### Crystals that contain iron: calculated maximum atomic spin moment and formation energy

The values in the table were obtained from r2SCAN calculations in VASP and cover the maximum atomic spin moment and formation energy of 6 crystals that contain iron.

| crystal | max. spin moment of an atom (μB) | formation energy (eV/atom) |
|---|---|---|
| Mn2FeCo2Ni7 (Pm) | 3.606 | −0.144 |
| Mn3Fe3Sb2P (P-6) | 3.452 | −0.073 |
| Fe3SO6 (R3) | 3.827 | −1.240 |
| FeGePb (Pbcm) | 2.701 | 0.258 |
| FePO4 (P6_422) | 4.106 | −2.117 |
| FeCo2Pt (Heusler) | 3.064 | −0.117 |

FeGePb gave the highest formation energy of all the crystals listed (0.258 eV/atom), and FePO4 gave the lowest formation energy (−2.117 eV/atom). A larger maximum atomic spin moment tended to go with a lower formation energy in this set. The tendency did not hold for Mn3Fe3Sb2P and FeCo2Pt. Although the maximum atomic spin moment of Mn3Fe3Sb2P was larger (3.452 μB, compared with 3.064 μB), its formation energy came out higher (−0.073 eV/atom, compared with −0.117 eV/atom).